# Calculated work function and density of states near the Fermi level for films that contain hafnium

Here we collect 10 films that contain hafnium. For each, the work function and density of states near the Fermi level were calculated with PBE, using SIESTA.

```
crystal          crystal structure                     film  work function (eV)  DOS within 0.2 eV of the Fermi level (states/eV per atom)
HfAuPd(110)                      –  10 Å, Au at the surface                 4.3                                                        0.5
ZrHfSi4(100)                  Pmma                    5.5 Å                 4.1                                                        0.5
ZrHf3N4(100)                  Imm2                    7.9 Å                 3.3                                                        0.6
ZrHf(10-10)                   R-3m                    4.5 Å                 3.3                                                        1.8
Hf2Nb3N5(11-20)                  –   8 Å, Hf at the surface                 3.3                                                        0.6
HfTi2(110)                    C2/m                    8.8 Å                 2.9                                                        1.3
HfTiN(100)                  Pmn2_1                    6.3 Å                 2.7                                                        0.9
SrHfZn2(110)                P4/mmm                    7.4 Å                 2.2                                                        0.9
HfTi2N3(010)                  Immm                    4.4 Å                 2.1                                                        0.5
Hf2TiN3(110)                I4/mmm                    8.9 Å                 2.0                                                        0.4
```

If we compare the work function with the density of states near the Fermi level, no consistent pattern appears for these crystals. The largest work function in the table belongs to HfAuPd(110) (4.3 eV). The smallest work function belongs to Hf2TiN3(110) (2.0 eV).